### Table of minimum direct gaps for crystals of two elements

The table holds minimum direct gaps for 12 crystals of two elements. The values come from PBEsol+D3(BJ) calculations run in GPAW 26.7.0. All calculations use structures relaxed earlier with PBE+D3(BJ). Unlike the other columns, the mean atomic mass needs no calculation beyond the formula.

```
crystal,minimum direct gap (eV),mean atomic mass (u)
InSe (P-6m2),0.200,96.90
InTe (P6_3/mmc),0.224,121.21
As2Se3 (C2/m),0.584,77.35
GaSe (P-6m2),0.699,74.35
Sb2S3 (C2/m),0.775,67.94
GaN (P6_3mc),1.296,41.87
GaS (P6_3/mmc),1.549,50.89
GaN (wurtzite),1.909,41.87
PbI2 (P6_3mc),2.070,153.67
SbBr3 (C2/m),2.122,90.37
CdI2 (P3m1),2.362,122.07
BeBr2 (Ibam),5.335,56.27
```

In this table, minimum direct gap and mean atomic mass show no clear relation.